## Table: shear modulus, electron mean free path at 300 K, Drude plasma energy and elastic constant C44 of crystals that contain ruthenium

Below are shear modulus, electron mean free path at 300 K, Drude plasma energy and elastic constant C44 of 11 crystals that contain ruthenium. All values come from r2SCAN calculations run in the unnamed code.

| crystal | structure | shear modulus (GPa) | electron mean free path at 300 K (nm) | Drude plasma energy (eV) | C44 (GPa) |
|---|---|---|---|---|---|
| TiTaRuW | F-43m | 78 | 13.0 | 5.30 | 65.9 |
| GaAgPtRu | F-43m | 48 | 4.9 | 5.20 | 69.0 |
| Ru2SiGe | P4/mmm | 101 | 34.4 | 5.88 | 70.9 |
| Ti2RuMo | P4/mmm | 79 | 6.9 | 6.62 | 72.1 |
| TaNbRuW | F-43m | 119 | 16.1 | 3.52 | 99.2 |
| Al2CuRu | P4/mmm | 98 | 17.0 | 5.75 | 113.6 |
| TaRuWMo | F-43m | 125 | 2.8 | 4.78 | 117.4 |
| Al2RhRu | Heusler | 132 | 42.0 | 6.48 | 128.7 |
| Al2NiRu | Heusler | 101 | 27.3 | 4.86 | 129.3 |
| AlGaRu2 | Heusler | 113 | 7.0 | 7.27 | 134.2 |
| Al2CoRu | Heusler | 128 | 32.9 | 5.94 | 136.6 |

The elastic constant C44 ranges from 65.9 GPa for TiTaRuW to 136.6 GPa for Al2CoRu. Crystals with a higher elastic constant C44 mostly have a higher shear modulus. Al2NiRu and TaNbRuW run against this: Al2NiRu has the higher elastic constant C44 (129.3 GPa against 99.2 GPa), yet its shear modulus is lower, 101 GPa against 119 GPa. AlGaRu2 against TaRuWMo breaks the tendency too. The elastic constant C44 of AlGaRu2 is higher (134.2 GPa vs. 117.4 GPa), but its shear modulus, 113 GPa, is lower than the 125 GPa of TaRuWMo. Crystals that contain aluminium, 5 in all, show a mean elastic constant C44 of 128.5 GPa. For the others the mean is 82.4 GPa.

Whether every crystal here can actually be made is not settled by calculations of this kind. Some are known only on paper.